Exercise on crystals that contain oxygen: net spin moments per atom

For this exercise we calculated the net spin moments per atom of 8 crystals that contain oxygen with LDA+U, using GPAW 26.7.0, and collected the results in the table. The crystal structures had been relaxed with LDA before these calculations. The mean atomic mass in the table is not a result of the calculations. It follows from the formula alone.

```
crystal             net moment per atom (μB)  mean atomic mass (u)
Ba2TaFeO6 (P4/mmm)                      0.49                    61
CoGeBi2O6 (R3)                          0.30                    65
Li2MnO3 (C2/m)                          0.00                    19
MnGeO4 (Cmmm)                           0.50                    32
MnSnO4 (Cmmm)                           0.50                    40
BaVCdO4 (I4mm)                          0.14                    52
TiMnO4 (Cmmm)                           0.50                    28
BaCaVO4 (I4mm)                          0.14                    42
```

The net spin moment per atom does not follow the mean atomic mass in any recognisable way in this set.